# Summary of work function and density of states near the Fermi level for films with (001) faces

Using SIESTA 5.4.2 with optB88-vdW, we calculated the work function and density of states near the Fermi level of 8 films with (001) faces. The table summarizes the values. Structural relaxation was done in advance with PBE, and these calculations start from the relaxed structures.

| crystal | crystal structure | film | work function (eV) | DOS within 0.2 eV of the Fermi level (states/eV per atom) |
|---|---|---|---|---|
| HfN(001) | rock salt | 20.4 Å | 2.273 | 0.3 |
| W5Mo2(001) | C2/m | 15.8 Å | 3.539 | 0.7 |
| ReTe2(001) | Pa-3 | 6.5 Å | 4.147 | 0.6 |
| Cd2Ni3Sn2(001) | C2/m | 14.7 Å | 4.169 | 0.7 |
| MnCrAlSb(001) | P2_1 | 9.9 Å | 4.200 | 0.8 |
| MoSiGe(001) | Cmcm | 7.0 Å | 4.258 | 0.7 |
| GaAu(001) | Pnma | 12.9 Å | 4.375 | 0.3 |
| CoNiSiGe(001) | P2_1/m | 5.9 Å | 4.425 | 0.7 |

Of the crystals in the table, CoNiSiGe(001) has the largest work function, at 4.425 eV, and HfN(001) has the smallest, at 2.273 eV. No consistent pattern links the work function to the density of states near the Fermi level here. The work function of GaAu(001) (4.375 eV) is close to that of CoNiSiGe(001) (4.425 eV), but the density of states near the Fermi level is clearly different, at 0.3 states/eV per atom against 0.7 states/eV per atom.